**Lattice parameters a across crystals of space group P-62m that contain antimony**

For this table we took 6 crystals of space group P-62m that contain antimony and ran PET-OMAD-S calculations in UPET 0.3.1 to get their lattice parameters a. The mean atomic mass was simply worked out from each formula and was not part of the calculated results.

| crystal | mean atomic mass (u) | a (Å) |
|---|---|---|
| Sc6FeSb2 | 63.23 | 7.554 |
| Zr3Fe4Sb2 | 82.29 | 6.545 |
| SrSb | 104.69 | 8.784 |
| Hf3Sb2S3 | 109.40 | 7.223 |
| Re3Sb2S3 | 112.29 | 7.013 |
| CaHgSb | 120.81 | 7.887 |

We looked for a link between lattice parameter a and mean atomic mass and, for these crystals, did not find a clear one. Of all the crystals, SrSb had the largest lattice parameter a, 8.784 Å, and Zr3Fe4Sb2 had the smallest lattice parameter a, 6.545 Å.